## A computational survey of substitution energy, distance to the site's neighbours and maximum gap near the Fermi level in carbon-doped crystals

We report the substitution energy, distance to the site's neighbours and maximum gap near the Fermi level of 16 carbon-doped crystals. All values were obtained from PBEsol calculations performed with VASP.

| crystal | crystal structure | defect | substitution energy (eV) | mean distance to neighbours (Å) | max. gap near the Fermi level (eV) |
|---|---|---|---|---|---|
| ZrCdN2 | R-3m | C-doped, cell of 28 atoms | 3.35 | 2.3174 | 1.52 |
| Sc2InN3 | Immm | C-doped, +2.4% biaxial strain in the (001) plane, cell of 30 atoms | 3.68 | 2.2955 | 0.94 |
| Sc2GaN3 | Immm | C-doped, cell of 30 atoms | 3.84 | 2.2190 | 0.55 |
| ScIn3N4 | P3m1 | C-doped, cell of 32 atoms | 4.49 | 2.1745 | 0.42 |
| ScAlN2 | R-3m | C-doped, cell of 28 atoms | 4.26 | 2.1567 | 0.41 |
| GaInP2 | Pm | C-doped, cell of 24 atoms | 2.79 | 2.1094 | 0.80 |
| GaAlN2 | Pm | C-doped, cell of 24 atoms | 3.76 | 2.0848 | 1.28 |
| Ga3As2P | P3m1 | C-doped, cell of 24 atoms | 2.76 | 2.0440 | 0.57 |
| Mg2SiGeN4 | P2_1 | C-doped, cell of 32 atoms | 4.05 | 2.0254 | 2.51 |
| GaAlP2 | R3m | C-doped, cell of 28 atoms | 2.78 | 2.0088 | 1.38 |
| Al2Ga3As5 | Cm | C-doped, cell of 30 atoms | 2.15 | 2.0043 | 1.06 |
| Al4GaP5 | R3m | C-doped, cell of 30 atoms | 2.50 | 2.0023 | 1.27 |
| Si | C2/m | C-doped, cell of 32 atoms | 1.06 | 1.9725 | 0.23 |
| GaN | wurtzite | C-doped, cell of 36 atoms | 3.75 | 1.9515 | 1.77 |
| Al4PN3 | Pm | C-doped, cell of 32 atoms | 3.02 | 1.9192 | 0.27 |
| Si2GeN4 | Cc | C-doped, cell of 28 atoms | 3.18 | 1.8505 | 1.77 |

The present results reveal no clear association between maximum gap near the Fermi level and distance to the site's neighbours. The maximum gap near the Fermi level ranges from 0.23 eV for C-doped Si to 2.51 eV for C-doped Mg2SiGeN4.

The defects considered are neutral. Their energies are given for atoms exchanged with the pure elements.